For 9 crystals of space group R-3m, we calculated density, volume per atom and formation energy with PBEsol in the unnamed code. The results are in the table.

| crystal | density (g/cm³) | volume per atom (Å³) | formation energy (eV/atom) |
|---|---|---|---|
| HfAu3 | 17.8 | 17.90 | -0.3684 |
| Th2Fe17 | 9.7 | 12.71 | -0.0119 |
| FeCo6 | 9.2 | 10.52 | 0.0359 |
| FeCoNi6 | 9.1 | 10.61 | 0.0785 |
| HfNb4C5 | 9.0 | 11.23 | -0.7198 |
| Ac4LiHgGe2 | 8.9 | 29.49 | -0.4453 |
| Nb5Al2C3 | 6.7 | 13.65 | -0.6211 |
| Zr2Al4C5 | 4.4 | 11.89 | -0.4092 |
| KAsO2 | 4.3 | 14.07 | -1.0978 |

Where the formation energy is higher, the density is usually higher too. Not all crystals follow this. FeCoNi6 has a higher formation energy than HfAu3, 0.0785 eV/atom against -0.3684 eV/atom. Its density, 9.1 g/cm³, is still lower than the 17.8 g/cm³ of HfAu3. This also happens for Zr2Al4C5 and HfNb4C5. Zr2Al4C5 has the higher formation energy, -0.4092 eV/atom compared with -0.7198 eV/atom. Still, the density of Zr2Al4C5 is lower, 4.4 g/cm³ compared with 9.0 g/cm³. Crystals that contain iron (3 of them) average 0.0342 eV/atom in formation energy, the rest -0.6103 eV/atom.